**Results for crystals that contain sulfur: density, band gap, effective hole mass and effective electron mass**

For 6 crystals that contain sulfur, density, band gap, effective hole mass and effective electron mass were calculated with PBEsol using VASP. The results are given below.

| crystal | structure | density (g/cm³) | band gap (eV) | hole mass (mₑ) | electron mass (mₑ) |
|---|---|---|---|---|---|
| ZnCd3Se2S2 | R3m | 5.188 | 0.53 | 0.21 | 0.1 |
| Na2Cd3Se3S | R3m | 4.482 | 0.96 | 0.32 | 0.1 |
| MgPbS2 | Pmmn | 5.645 | 1.05 | 0.39 | 0.3 |
| Al2TeS2 | I4_1md | 3.284 | 2.56 | 1.72 | 0.4 |
| Na3PSe2S2 | P2_1 | 2.997 | 1.43 | 0.83 | 0.6 |
| Zn2SnS3 | P3m1 | 4.208 | 0.38 | 0.51 | 0.6 |

Effective hole mass ranges from 0.21 mₑ for ZnCd3Se2S2 to 1.72 mₑ for Al2TeS2. In general, where the effective electron mass is larger, the effective hole mass is larger too. The tendency does not hold for Zn2SnS3 compared with Al2TeS2. Although the effective electron mass of Zn2SnS3 is larger (0.6 mₑ against 0.4 mₑ), its effective hole mass, 0.51 mₑ, is smaller than the 1.72 mₑ of Al2TeS2. These results do not establish that all listed crystals can be made, and some of them exist only on paper.